The ionisation energy, minimum direct gap and electron affinity shown here for 8 films with (010) faces come from rSCAN calculations run in VASP. Before these calculations, all structures were relaxed with PBE.

| crystal | crystal structure | film | ionisation energy (eV) | minimum direct gap (eV) | electron affinity (eV) |
|---|---|---|---|---|---|
| Si3Ge(010) | Imm2 | 19.3 Å, H-capped | 4.6 | 0.816 | 3.956 |
| Pb5SeS4(010) | C2/m | 8.6 Å | 4.9 | 1.687 | 3.308 |
| Sb2Te2Se(010) | Pm | 14.7 Å | 5.1 | 0.550 | 4.611 |
| Y2O3(010) | Pbcn | 11.6 Å | 5.7 | 3.359 | 2.367 |
| AlGa2P2N(010) | Cm | 7.3 Å | 5.8 | 2.133 | 3.800 |
| Si2GeN4(010) | P2_1/m | 7.5 Å | 6.1 | 1.201 | 4.915 |
| ZrHfO4(010) | – | 10 Å, O at the surface | 7.4 | 3.840 | 3.664 |
| HfO2(010) | Pca2_1 | 10.1 Å | 7.5 | 4.009 | 3.517 |

Of all entries, Si2GeN4(010) has the largest electron affinity, at 4.915 eV, and Y2O3(010) the smallest, at 2.367 eV. Where the minimum direct gap is larger, the electron affinity tends to be smaller. One exception is ZrHfO4(010): its minimum direct gap is larger than that of Pb5SeS4(010) (3.840 eV against 1.687 eV), yet its electron affinity is larger (3.664 eV against 3.308 eV). Another such case involves HfO2(010) and Y2O3(010). Although the minimum direct gap of HfO2(010) (4.009 eV) is larger than that of Y2O3(010) (3.359 eV), the electron affinity of HfO2(010) is larger, at 3.517 eV compared with 2.367 eV. Electron affinity averages 3.183 eV among the 3 crystals that contain oxygen and 4.118 eV among the others.